The density and maximum zone-centre phonon frequency without LO shift of crystals that contain carbon

Calculations with PET-OMat-S in UPET provide the density and maximum zone-centre phonon frequency without LO shift of the 11 crystals that contain carbon gathered in the table below.

```
crystal    structure  density (g/cm³)  max. phonon at Γ, no LO shift (cm⁻¹)
TaNbC2          C2/m             10.9                                   648
TaNb4C5         Amm2              8.7                                   525
GePb2C         P-4m2              8.0                                   415
Mo3SiC4        P-43m              6.1                                   690
VGaGeC           R3m              5.4                                   750
SiSnC2           R3m              5.3                                   783
Cs4AuRhC4      P-3m1              4.8                                  1776
Si4SnC5         P3m1              4.2                                   913
SrV2C2          P4mm              4.1                                   693
Na4Cd2CS2     P4/mmm              3.4                                   301
Na2VCS         P-6m2              2.3                                   613
```

The highest maximum zone-centre phonon frequency without LO shift in the table belongs to Cs4AuRhC4 and the lowest to Na4Cd2CS2, the two values being 1776 cm⁻¹ and 301 cm⁻¹. If one sets the density against the maximum zone-centre phonon frequency without LO shift, no consistent pattern emerges for these crystals.